Results for crystals of 5 elements: Poisson's ratio, Young's modulus and volume per atom

We calculated the Poisson's ratio, Young's modulus and volume per atom of 9 crystals of 5 elements with PET-OMat-S. The runs were done in UPET. The table below collects the results.

| crystal | structure | Poisson's ratio | Young's modulus (GPa) | volume per atom (Å³) |
|---|---|---|---|---|
| CuAgHgSiTe4 | I-4 | 0.33 | 43.4 | 30.5 |
| CoNi6PdSi4Ge4 | Cm | 0.33 | 156.0 | 13.2 |
| TiNbAl3NiRu4 | Amm2 | 0.29 | 243.4 | 14.1 |
| Al2GaIn3As3P3 | P31m | 0.27 | 82.2 | 25.0 |
| Ba4Y2ScAlSe10 | Cm | 0.27 | 40.4 | 30.5 |
| BaSrTaAlO6 | F-43m | 0.25 | 244.4 | 12.6 |
| HfMn3Fe3SiGe5 | P2 | 0.24 | 212.7 | 13.7 |
| K4Na2Al2AsP3 | Cm | 0.22 | 38.3 | 26.4 |
| Ba2SrCaLi4Bi4 | C2/m | 0.20 | 51.0 | 30.8 |

The Young's modulus spans from 38.3 GPa for K4Na2Al2AsP3 to 244.4 GPa for BaSrTaAlO6. A larger volume per atom usually goes with a lower Young's modulus in this set.

An exception appears for Ba2SrCaLi4Bi4 and K4Na2Al2AsP3. Their volumes per atom are 30.8 Å³ and 26.4 Å³, so the volume per atom of Ba2SrCaLi4Bi4 is larger. Their Young's moduli are 51.0 GPa and 38.3 GPa, so the Young's modulus of Ba2SrCaLi4Bi4 is higher. The trend likewise fails for TiNbAl3NiRu4 and CoNi6PdSi4Ge4. With 14.1 Å³ against 13.2 Å³, TiNbAl3NiRu4 has the larger volume per atom. The Young's modulus of TiNbAl3NiRu4 (243.4 GPa) is still higher than that of CoNi6PdSi4Ge4 (156.0 GPa).